Table of distance to the site's neighbours and maximum gap near the Fermi level for point defects in crystals that contain zirconium

Below are 9 point defects in crystals that contain zirconium. For each, the distance to the site's neighbours and maximum gap near the Fermi level are given. The values come from PBE calculations in VASP 6.6.1.

| crystal | crystal structure | defect | mean distance to neighbours (Å) | max. gap near the Fermi level (eV) |
|---|---|---|---|---|
| ZrO2 | P2_1/c | N-doped, cell of 24 atoms | 2.25 | 2.789 |
| Li2ZrWO6 | R3 | 16.7% N | 2.23 | 1.812 |
| ZrSiO4 | I4_1/a | Ta-doped, cell of 24 atoms | 2.19 | 3.400 |
| Li2ZrTeO6 | R3 | Cd-doped, cell of 40 atoms | 2.17 | 2.488 |
| Ba2ZrSnO6 | Fm-3m | Sb-doped, cell of 40 atoms | 2.14 | 1.734 |
| Ba2ZrTiO6 | Fm-3m | Hf-doped, cell of 40 atoms | 2.10 | 2.342 |
| BaZrO3 | cubic perovskite | Hf-doped, cell of 35 atoms | 2.10 | 3.165 |
| ZrCdB2O6 | R-3 | Ge-doped, cell of 40 atoms | 1.81 | 1.961 |
| ZrHf3O8 | I-42m | Si-doped, cell of 48 atoms | 1.70 | 4.082 |

No consistent relation between the maximum gap near the Fermi level and the distance to the site's neighbours appears in this set. N-doped ZrO2 has the largest distance to the site's neighbours in the table, 2.25 Å. Si-doped ZrHf3O8 has the smallest distance to the site's neighbours, 1.70 Å.